For this part of the work we calculated the maximum gap near the Fermi level and distance to the site's neighbours of 12 point defects in crystals that contain sulfur, using r2SCAN as implemented in the unnamed plane-wave code, and the results are collected in the table below.

| crystal | crystal structure | defect | max. gap near the Fermi level (eV) | mean distance to neighbours (Å) |
|---|---|---|---|---|
| TlS | I4/mcm | Pb-doped, cell of 32 atoms | 0.307 | 3.30 |
| NbTl3S4 | I-43m | 16.7% Hg | 1.343 | 2.95 |
| Zn3SeS2 | P3m1 | I-doped, cell of 48 atoms | 1.931 | 2.84 |
| PbS | rock salt | 6.25% Mg | 0.667 | 2.77 |
| Cd4Te3S | Pmm2 | Al-doped, cell of 32 atoms | 1.041 | 2.65 |
| Cu2HgGeS4 | Pmn2_1 | Cl-doped, cell of 32 atoms | 0.246 | 2.61 |
| Zn2SeS | P3m1 | Mg-doped, cell of 32 atoms | 2.111 | 2.47 |
| CaCu2S2 | P-3m1 | O-doped, cell of 45 atoms | 1.562 | 2.45 |
| CdCu2SiS4 | Pmn2_1 | Zn-doped, cell of 32 atoms | 1.519 | 2.38 |
| ZnHgS2 | P6_3mc | Ga-doped, cell of 32 atoms | 0.654 | 2.32 |
| CuInS2 | I-42d | 10% Ga | 0.433 | 2.32 |
| BeS | zinc blende | 3.7% As | 2.723 | 2.21 |

We see no clear relation between the maximum gap near the Fermi level and the distance to the site's neighbours in this table. The maximum gap near the Fermi level ranges from 0.246 eV for Cl-doped Cu2HgGeS4 up to 2.723 eV for BeS with 3.7% As.